Density, minimum optical phonon frequency, volume per atom and maximum zone-centre phonon frequency without LO shift of crystals that contain zirconium from calculation

Calculations with MACE-MPA-0 in MACE provided the density, minimum optical phonon frequency, volume per atom and maximum zone-centre phonon frequency without LO shift of the 6 crystals that contain zirconium listed here.

| crystal | structure | density (g/cm³) | min. optical phonon at Γ (cm⁻¹) | volume per atom (Å³) | max. phonon at Γ, no LO shift (cm⁻¹) |
|---|---|---|---|---|---|
| Sr3ZrTi2O9 | P4/mmm | 5.0 | -212.52 | 13.16 | 801.08 |
| NaLaZr2O6 | Amm2 | 5.0 | -60.95 | 14.60 | 774.97 |
| ThZr2O6 | C2/m | 6.2 | 92.85 | 15.20 | 667.40 |
| Zr3C2N | P-3m1 | 6.7 | 127.90 | 12.84 | 591.11 |
| ZrHfTi2S8 | Pm | 4.5 | 70.90 | 19.29 | 324.83 |
| ZrHfZn | I4mm | 9.3 | 118.33 | 19.99 | 170.29 |

Of the crystals listed, ZrHfZn has the largest volume per atom (19.99 Å³) and Zr3C2N the smallest (12.84 Å³). As a tendency, the maximum zone-centre phonon frequency without LO shift is lower for the crystals with a larger volume per atom.

The tendency fails for NaLaZr2O6 and Zr3C2N. Although NaLaZr2O6 has the larger volume per atom, 14.60 Å³ against 12.84 Å³, its maximum zone-centre phonon frequency without LO shift of 774.97 cm⁻¹ is higher than the 591.11 cm⁻¹ of Zr3C2N. The mean volume per atom is 14.32 Å³ for the 3 crystals that contain oxygen and 17.37 Å³ for all others. Imaginary phonon frequencies are reported here with a negative sign. Wherever one appears, the structure is unstable in this form.